This table holds calculated maximum atomic spin moment and gap between filled and empty levels for 8 point defects in crystals that contain sodium. I ran the calculations in the unnamed plane-wave code at the HSEsol level. All calculations start from structures that I relaxed earlier with r2SCAN.

<table>
<tr><th>crystal</th><th>crystal structure</th><th>defect</th><th>max. spin moment of an atom (μB)</th><th>gap between filled and empty levels (eV)</th></tr>
<tr><td>K3NaSe2O8</td><td>P-3m1</td><td>Nb-doped, cell of 42 atoms</td><td>0.6</td><td>0.000</td></tr>
<tr><td>Na2NiO2</td><td>Immm</td><td>Ni vacancy, cell of 34 atoms</td><td>0.8</td><td>1.582</td></tr>
<tr><td>Na2CO3</td><td>C2/m</td><td>25% B</td><td>0.3</td><td>1.280</td></tr>
<tr><td>NaLiNb2O6</td><td>R3</td><td>Li vacancy, cell of 39 atoms</td><td>0.1</td><td>0.000</td></tr>
<tr><td>KNaSe</td><td>half-Heusler</td><td>P-doped, cell of 24 atoms</td><td>0.7</td><td>0.000</td></tr>
<tr><td>NaTi2BiO6</td><td>R3</td><td>Sb-doped, cell of 40 atoms</td><td>0.2</td><td>0.263</td></tr>
<tr><td>NaReO4</td><td>I4_1/a</td><td>6.25% N</td><td>0.5</td><td>1.834</td></tr>
<tr><td>NaMgBO3</td><td>C2/c</td><td>Pb-doped, cell of 36 atoms</td><td>0.2</td><td>1.419</td></tr>
</table>

There is no clear tendency linking the maximum atomic spin moment with the gap between filled and empty levels among these crystals. The maximum atomic spin moment of the Ni vacancy in Na2NiO2, 0.8 μB, is the largest in the table, and that of the Li vacancy in NaLiNb2O6, 0.1 μB, is the smallest.